# Computed volume per atom and maximum atomic spin moment of crystals of space group I4/mmm

For 11 crystals of space group I4/mmm I computed volume per atom and maximum atomic spin moment at the PBE+U level in VASP. The table gives the values.

| crystal | volume per atom (Å³) | max. spin moment of an atom (μB) |
|---|---|---|
| GdCr4Al8 | 15.61 | 6.9 |
| Eu2Cu6P5 | 15.85 | 6.7 |
| Sr2FeSb2O6 | 15.07 | 4.2 |
| Sr5Fe2IrO10 | 14.65 | 4.1 |
| Sr5Fe2BiO10 | 14.74 | 4.1 |
| Ba2Tl2FeO6 | 16.70 | 3.7 |
| SrCa2Mn2O6 | 13.20 | 3.6 |
| Sr2Cr2CoO6 | 12.93 | 3.5 |
| K2NaCoF6 | 14.84 | 3.3 |
| Cs2CoPdF6 | 18.66 | 2.9 |
| KNa2VF6 | 17.37 | 1.9 |

Within this set, the maximum atomic spin moment does not follow the volume per atom in any recognizable manner. For the 5 crystals that contain strontium, the volume per atom averages 14.12 Å³. For all other crystals in the table it averages 16.50 Å³. Of all the crystals, Cs2CoPdF6 has the largest volume per atom, at 18.66 Å³, and Sr2Cr2CoO6 has the smallest, at 12.93 Å³.